**Crystals that contain aluminium: calculated mean nearest-neighbour distance and formation energy**

This table holds the mean nearest-neighbour distance and formation energy that I calculated for 14 crystals that contain aluminium. The calculations were done with PBEsol in ABINIT 10.8.3.

```
crystal             mean nearest-neighbour distance (Å)  formation energy (eV/atom)
Y2VAlO7 (Cm)                                      1.821                     −3.1665
AlGaO3 (R3c)                                      1.884                     −2.5195
ScAl5N6 (P3m1)                                    1.911                     −1.5158
Y2Al3N5 (Immm)                                    2.127                     −1.2703
GaAlN2 (P-4m2)                                    1.909                     −1.0564
Al3GaAs2P2 (Pm)                                   2.391                     −0.4558
LuAl3 (Cu3Au type)                                2.927                     −0.4412
AlIn2P3 (P3m1)                                    2.450                     −0.3049
Al4Sb2AsP (P3m1)                                  2.501                     −0.2491
Ta3Al5 (P4/mmm)                                   2.785                     −0.2282
Ta4Al3 (P6/mmm)                                   2.629                     −0.1930
AlGaIn2Sb4 (P-4m2)                                2.709                     −0.0844
AlW (Cmme)                                        2.673                      0.0939
Ti3AlSi (Pm-3m)                                   2.463                      0.1201
```

Crystals with a higher formation energy mostly have a larger mean nearest-neighbour distance as well. An exception is Ti3AlSi: its formation energy (0.1201 eV/atom) is higher than that of LuAl3 (−0.4412 eV/atom), yet its mean nearest-neighbour distance (2.463 Å) is smaller than that of LuAl3 (2.927 Å). The largest value of formation energy in this set, 0.1201 eV/atom, is that of Ti3AlSi. The smallest, −3.1665 eV/atom, is that of Y2VAlO7.